### Calculated outward shift of the neighbours and maximum shift of a host atom for point defects in crystals that contain titanium

The table lists outward shift of the neighbours and maximum shift of a host atom for 16 point defects in crystals that contain titanium, all calculated with rigid-ion Morse in LAMMPS 22 Jul 2025.

```
crystal     crystal structure                                                                      defect  mean outward shift of neighbours (Å)  max. shift of a host atom (Å)
BaSr2Ti3O9             P4/mmm                                         Ba-on-Sr antisite, cell of 30 atoms                                  0.02                           0.04
Ti2MnNiO6                  R3                                         Mn-on-Ni antisite, cell of 40 atoms                                  0.05                           0.06
Mg2TiGeO6                  R3                                         Ge-on-Ti antisite, cell of 40 atoms                                 −0.04                           0.06
TiSiO4                   Cmmm                                         Ti-on-Si antisite, cell of 24 atoms                                  0.07                           0.08
BaSrTiO4                 I4mm                                         Ba-on-Sr antisite, cell of 35 atoms                                  0.04                           0.08
TiSi3O8                  Cmmm                           Ti-on-Si antisite (site 2 of 2), cell of 24 atoms                                  0.07                           0.09
SrCaTi2O6               I-42m                                         Sr-on-Ca antisite, cell of 40 atoms                                  0.06                           0.10
ZrTiGe2O8                Immm                                         Ti-on-Zr antisite, cell of 48 atoms                                 −0.10                           0.10
Sr3ZrTi2O9              P-3m1                                         Zr-on-Ti antisite, cell of 30 atoms                                  0.09                           0.10
TiGeO4                  F-43m                                         Ti-on-Ge antisite, cell of 24 atoms                                  0.05                           0.11
TiGe2SnO8                Cmmm                                         Sn-on-Ge antisite, cell of 24 atoms                                  0.10                           0.11
ZrTiO4                  I-4m2  Zr-on-Ti antisite, −1% biaxial strain in the (001) plane, cell of 30 atoms                                  0.11                           0.13
CaTiSiO5                 C2/c                                         Ti-on-Si antisite, cell of 32 atoms                                  0.14                           0.15
BaTiSi3O9               P-6c2                                         Ti-on-Si antisite, cell of 28 atoms                                  0.15                           0.17
TiSi2O6                  C222                                         Si-on-Ti antisite, cell of 36 atoms                                 −0.15                           0.21
Zr3TiO8                 I-42m                           Ti-on-Zr antisite (4-fold site), cell of 24 atoms                                 −0.22                           0.33
```

For this set, outward shift of the neighbours shows no obvious dependence on maximum shift of a host atom. Looking down the maximum shift of a host atom column, the values run from 0.04 Å for the Ba-on-Sr antisite in BaSr2Ti3O9 to 0.33 Å for the Ti-on-Zr antisite in Zr3TiO8.